The table below lists the densities of 10 crystals that contain niobium, calculated with PBEsol in GPAW 26.7.0. The mean atomic mass is given by the formula alone, so it is not a calculated result.

```
crystal       structure  density (g/cm³)  mean atomic mass (u)
NbAl3            I4/mmm              4.6                  43.5
TiNbAl4Ni2         Pmm2              5.3                  45.8
NbV4Si3          I4/mcm              5.9                  47.6
Sc2NbVAl4Sb4       C222              6.1                  69.1
Nb4AlTe8          F-43m              7.0                 109.2
Zr4NbCrN6         P-3m1              7.5                  49.5
TaNb3P4            Pmmm              7.6                  72.9
HfNbP2            P-6m2              8.3                  83.3
NbGa2Ni9         P4/mmm              9.3                  63.4
NbW4MoC6          P-6m2             13.2                  83.0
```

NbW4MoC6 has the highest density in the table, 13.2 g/cm³, and NbAl3 the lowest, 4.6 g/cm³. As a rule, a higher density goes with a higher mean atomic mass in this table, with some exceptions. Compare NbGa2Ni9 and Nb4AlTe8: the density is higher for NbGa2Ni9 (9.3 g/cm³, against 7.0 g/cm³), but the mean atomic mass is lower (63.4 u, against 109.2 u). With a volume per atom of 26.1 Å³ against 11.3 Å³ for NbGa2Ni9, the atoms of Nb4AlTe8 are spread over more space, and that is why Nb4AlTe8 has the lower density even though its atoms are heavier.